**Calculated mean nearest-neighbour distance, band gap and density of crystals of space group Cm**

We report calculated mean nearest-neighbour distance, band gap and density for 8 crystals of space group Cm. Calculations used r2SCAN+D3(BJ) in the unnamed code. The mean atomic mass is not a calculated quantity. It follows directly from the chemical formula.

```
crystal       mean nearest-neighbour distance (Å)  mean atomic mass (u)  band gap (eV)  density (g/cm³)
Sc2Bi2Te3Se3                               2.7913                112.76            0.7            6.226
Hf2Te3Se                                   2.7728                136.46            0.0            7.649
Sn2SeS3                                    2.5915                 68.76            1.4            4.782
In4AsP3                                    2.5540                 78.39            0.8            4.996
TiSn3SeS7                                  2.5006                 58.95            0.7            4.313
NbReMoS6                                   2.3976                 63.05            0.6            5.781
Al4AsP3                                    2.3699                 34.47            1.8            2.747
Ga4AsP3                                    2.3572                 55.84            1.8            4.511
```

Averaged over the 3 crystals that contain phosphorus, the band gap is 1.5 eV. The other crystals average 0.7 eV. A higher density is mostly accompanied by a smaller band gap. Compared with TiSn3SeS7, Sn2SeS3 has a higher density (4.782 g/cm³ against 4.313 g/cm³), while its band gap is larger (1.4 eV against 0.7 eV).